This table gives minimum direct gaps for 7 crystals that contain oxygen. The values are not measured. They were calculated with PBE+D3(BJ), using SIESTA. The structures used here are not relaxed with the same method. They were relaxed earlier with r2SCAN. Unlike the other columns, the mean atomic mass is fixed by the formula and needs no calculation.

| crystal | structure | mean atomic mass (u) | minimum direct gap (eV) |
|---|---|---|---|
| HgSnH2O4 | Pmc2_1 | 48.2 | 0.4 |
| In2Ge2O7 | Fd-3m | 44.3 | 1.4 |
| CaSb2O6 | P-31m | 42.2 | 3.2 |
| SnSiO4 | Pmn2_1 | 35.1 | 1.9 |
| Li2GeO3 | Cmc2_1 | 22.4 | 4.0 |
| CaMgSi2O6 | C2/c | 21.7 | 5.2 |
| SiO2 | I4/mmm | 20.0 | 6.9 |

SiO2 has the largest minimum direct gap, 6.9 eV. HgSnH2O4 has the smallest, 0.4 eV. Crystals with a higher mean atomic mass mostly have a smaller minimum direct gap. This is a tendency, not a strict rule. The tendency does not hold for CaSb2O6 and SnSiO4. For CaSb2O6, the mean atomic mass is 42.2 u and the minimum direct gap is 3.2 eV. For SnSiO4, they are 35.1 u and 1.9 eV. So CaSb2O6 has the higher mean atomic mass but the larger minimum direct gap.